Computed outward shift of the neighbours, defect formation energy and maximum shift of a host atom across scandium vacancies

We calculated the outward shift of the neighbours, defect formation energy and maximum shift of a host atom for 14 scandium vacancies using MACE-MPA-0 in MACE, and the results are gathered in the table.

\begin{tabular}{lrrrrr}
\hline
crystal & crystal structure & defect & mean outward shift of neighbours (Å) & defect formation energy (eV) & max. shift of a host atom (Å) \\
\hline
ScNi2Si2 & I4/mmm & Sc vacancy, cell of 24 atoms & 0.00 & 3.8 & 0.039 \\
ThSc3As4 & Pm-3m & Sc vacancy, cell of 31 atoms & 0.08 & 3.5 & 0.087 \\
Sc2Ni2SnTe & R3m & Sc vacancy (site 1 of 2), cell of 23 atoms & -0.02 & 2.6 & 0.089 \\
ScCuS2 & P3m1 & Sc vacancy, cell of 35 atoms & 0.07 & 5.1 & 0.094 \\
ScSn3 & P6\_3/mmc & Sc vacancy, cell of 23 atoms & -0.02 & 1.3 & 0.139 \\
Sc2GaIn2N5 & R3m & Sc vacancy (site 1 of 2), cell of 29 atoms & 0.15 & 6.1 & 0.153 \\
YSc2InN4 & R3m & Sc vacancy (site 1 of 2), cell of 31 atoms & 0.15 & 7.2 & 0.157 \\
Sc3AlGaN5 & Cm & Sc vacancy (site 2 of 3), cell of 29 atoms & 0.13 & 7.1 & 0.168 \\
Y3Sc2AlN6 & P3m1 & Sc vacancy (site 2 of 2), cell of 35 atoms & 0.19 & 8.3 & 0.190 \\
YSc5N6 & P-3m1 & Sc vacancy (site 2 of 3), cell of 35 atoms & 0.19 & 8.1 & 0.194 \\
Sc3AlN4 & C2/m & Sc vacancy (site 1 of 2), cell of 31 atoms & 0.14 & 7.3 & 0.197 \\
ScBAs2 & Cm & Sc vacancy (12-fold site), cell of 35 atoms & 0.06 & 2.9 & 0.399 \\
YSc4GaN6 & P2/m & Sc vacancy (site 2 of 2), cell of 23 atoms & 0.11 & 8.2 & 0.415 \\
Y2Sc4O9 & R3 & Sc vacancy (5-fold site), cell of 59 atoms & 0.38 & 9.8 & 1.275 \\
\hline
\end{tabular}

Crystals with a larger outward shift of the neighbours tend to have a higher defect formation energy as well, though the trend has exceptions. Compare the Sc vacancy in Sc2GaIn2N5 with the Sc vacancy in YSc4GaN6. The outward shift of the neighbours is 0.15 Å for the Sc vacancy in Sc2GaIn2N5 and 0.11 Å for the Sc vacancy in YSc4GaN6, so the Sc vacancy in Sc2GaIn2N5 has the larger outward shift of the neighbours. Even so, its defect formation energy is lower: 6.1 eV against 8.2 eV. The 5 crystals that contain yttrium have a mean outward shift of the neighbours of 0.20 Å. The others average 0.07 Å. Only neutral defects are considered, and the energies assume atoms are exchanged with the pure elements.